### Band gaps computed for crystals that contain barium

Table 1 gives calculated values of band gaps for 18 crystals that contain barium. The calculations used HSE06 and were run in Quantum ESPRESSO. Before these calculations, all structures had been relaxed with PBE. The mean atomic mass is not a calculated result. It follows directly from the chemical formula.

| crystal | mean atomic mass (u) | band gap (eV) |
|---|---|---|
| BaS (CsCl type) | 84.7 | 2.3 |
| BaS (NiAs type) | 84.7 | 3.2 |
| BaS (P6_3/mmc) | 84.7 | 3.4 |
| BaS (zinc blende) | 84.7 | 3.6 |
| Ba3SrS4 (Pm-3m) | 78.5 | 3.2 |
| BaO (P4/nmm) | 76.7 | 4.2 |
| BaO (rock salt) | 76.7 | 3.3 |
| BaCl2 (fluorite) | 69.4 | 6.7 |
| BaSr3S4 (Pm-3m) | 66.1 | 3.3 |
| BaSi2 (Pnma) | 64.5 | 1.3 |
| BaSrCl4 (P4/mmm) | 61.1 | 6.4 |
| BaF2 (fluorite) | 58.4 | 8.5 |
| BaSc2Si2 (P4mm) | 56.7 | 1.2 |
| BaZrO3 (cubic perovskite) | 55.3 | 4.6 |
| Ba2ZrTiO6 (P4/mmm) | 51.0 | 3.7 |
| BaTiO3 (cubic perovskite) | 46.6 | 3.1 |
| BaTiO3 (Amm2) | 46.6 | 3.9 |
| BaTiO3 (P4mm) | 46.6 | 3.3 |

Across the table, the band gap is largest for BaF2 and smallest for BaSc2Si2. The two values are 8.5 eV and 1.2 eV. The band gap varies without a clear dependence on the mean atomic mass.